# Results for sheets that contain selenium: minimum direct gap and ionisation energy

Using VASP 6.6.1 at the LAK level, we calculated the minimum direct gap and ionisation energy of 11 sheets that contain selenium. The results are tabulated below. The crystal structures were relaxed beforehand with rev-vdW-DF2.

```
crystal           form  minimum direct gap (eV)  ionisation energy (eV)
B2SeC         2 layers                     3.18                    4.00
CdPSe3    single layer                     2.44                    6.03
WSe2      single layer                     1.82                    5.21
PdSeO3    single layer                     1.71                    5.50
Ge2SeS        2 layers                     1.60                    4.71
ZrSe2         3 layers                     1.51                    5.94
Sn2SeS        2 layers                     1.46                    4.34
PtSn3Se8  single layer                     1.38                    6.14
SnSe      single layer                     1.34                    4.29
GeSe          4 layers                     1.31                    4.67
Ge4TeSe3      2 layers                     0.81                    4.20
```

The minimum direct gap does not appear to follow the ionisation energy in any consistent way here. The ionisation energy ranges from 4.00 eV for B2SeC to 6.14 eV for PtSn3Se8.